Computed minimum direct gaps for selected crystals that contain titanium

The values in the table were not taken from experiment but calculated with PBEsol in GPAW: they gave the minimum direct gaps of 13 crystals that contain titanium. The structures used here had first been relaxed with a different method, PBE. We obtained the mean atomic mass from the formula of each crystal, not from the calculations.

```
crystal,structure,minimum direct gap (eV),mean atomic mass (u)
TiGeO4,F-43m,4.30,30.75
ZrTi3O8,P3m1,3.22,30.23
NaZrTiBiO6,Cm,3.15,46.71
ZrTi3O8,Pm,3.06,30.23
MgTi2O5,Cmcm,2.84,25.00
PbTiO3,P4mm,2.72,60.61
Ba2SrTi3O9,P3m1,2.62,43.32
Ba2HfTiO6,P4mm,2.43,59.70
CaTiO3,cubic perovskite,2.30,27.19
HfTiO4,P-42_1m,2.28,48.39
ZrTi3O8,P-4m2,2.05,30.23
TiSnO4,Cmmm,1.45,38.43
TiSiS4,P2,0.94,34.03
```

At one end of the range stood TiGeO4, with a minimum direct gap of 4.30 eV, the largest minimum direct gap in the table. At the other end stood TiSiS4, with 0.94 eV. The minimum direct gap did not follow the mean atomic mass in any clear way here. Although their mean atomic masses were close (30.75 u for TiGeO4, 30.23 u for ZrTi3O8 (P-4m2)), the minimum direct gaps differed clearly: 4.30 eV against 2.05 eV.